We start with 6 crystals of space group Cmcm that contain oxygen. Their minimum optical phonon frequency, electronic permittivity, minimum direct gap and static permittivity were calculated with PBEsol in Quantum ESPRESSO 7.5, and the table shows the results.

| crystal | min. optical phonon at Γ (cm⁻¹) | electronic relative permittivity | minimum direct gap (eV) | static relative permittivity |
|---|---|---|---|---|
| PbBiClO2 | 69 | 5.986 | 1.9 | 26.75 |
| MgGeO3 | 121 | 4.000 | 2.8 | 20.61 |
| BaO2 | 92 | 3.141 | 2.8 | 7.94 |
| CaSO4 | 59 | 2.750 | 6.6 | 7.23 |
| KAgO2 | 83 | 4.045 | 1.4 | 6.84 |
| KAuO2 | 85 | 3.595 | 2.0 | 6.29 |

The minimum direct gap runs against the electronic permittivity here. In most pairs of crystals, the one with the higher electronic permittivity has the smaller minimum direct gap. PbBiClO2 and KAgO2 are an example that does not fit. Although the electronic permittivity of PbBiClO2 is higher (5.986, versus 4.045 for KAgO2), its minimum direct gap is larger (1.9 eV, versus 1.4 eV).